# Crystals of space group P3m1 that contain carbon: lattice parameter a, minimum optical phonon frequency and maximum zone-centre phonon frequency without LO shift

Using UPET 0.3.1 and PET-OMAD-S, the lattice parameter a, minimum optical phonon frequency and maximum zone-centre phonon frequency without LO shift were calculated for 9 crystals of space group P3m1 that contain carbon, as listed in the table below.

```
crystal     a (Å)  min. optical phonon at Γ (cm⁻¹)  max. phonon at Γ, no LO shift (cm⁻¹)
ZrHfWC3     3.201                           104.34                                678.43
HfMoC       3.117                           130.61                                634.13
Si3Ge3PbC   3.849                            48.18                                711.29
Hf2TiC2N    3.172                           117.00                                663.39
AlWAsC      3.555                            82.88                                591.83
Ta2NbSi3C6  3.221                            52.18                                804.79
Ta2NbMoC2   3.085                            50.22                                675.98
TiMoC       2.994                           185.78                                671.57
Si3Sn2C3    3.595                          −266.51                               1025.41
```

Si3Ge3PbC has the largest lattice parameter a in the table, at 3.849 Å, and TiMoC the smallest, at 2.994 Å. Crystals with a larger lattice parameter a mostly have a lower minimum optical phonon frequency. It does not hold for ZrHfWC3 and Ta2NbMoC2. Here the crystal with the larger lattice parameter a, ZrHfWC3 (3.201 Å against 3.085 Å), is also the one whose minimum optical phonon frequency is higher (104.34 cm⁻¹ against 50.22 cm⁻¹). On average, the lattice parameter a comes to 3.555 Å for the 3 crystals that contain silicon and to 3.187 Å for the remaining ones. Keep in mind that the table lists imaginary frequencies as negative values, and that a structure with an imaginary frequency is not stable in this form.